### Electron affinity, mean nearest-neighbour distance and band gap in films that contain oxygen

Listed below are 6 films that contain oxygen with their electron affinity, mean nearest-neighbour distance and band gap, as computed with HSE06 in the unnamed code.

| crystal | crystal structure | film | electron affinity (eV) | mean nearest-neighbour distance (Å) | band gap (eV) |
|---|---|---|---|---|---|
| SrSnO3(001) | Pnma | 8.6 Å | 4.07 | 2.101 | 2.9 |
| SnO2(101) | rutile | 13.3 Å | 5.95 | 2.026 | 2.3 |
| ThZrTiO6(010) | Cm | 5.8 Å | 1.99 | 1.941 | 5.0 |
| Mg2ZnCdO4(11-20) | P3m1 | 6.7 Å | 3.41 | 1.936 | 3.0 |
| RbReO4(001) | I4_1/a | 6.5 Å | 2.57 | 1.927 | 6.1 |
| Li3AlGa2O6(010) | Cm | 13.8 Å | 3.62 | 1.783 | 3.3 |

The table shows a tendency for the band gap and the electron affinity to vary in opposite directions. Although RbReO4(001) has a larger band gap than ThZrTiO6(010) (6.1 eV and 5.0 eV), its electron affinity of 2.57 eV is larger than the 1.99 eV of ThZrTiO6(010). The band gap ranges from 2.3 eV for SnO2(101) to 6.1 eV for RbReO4(001).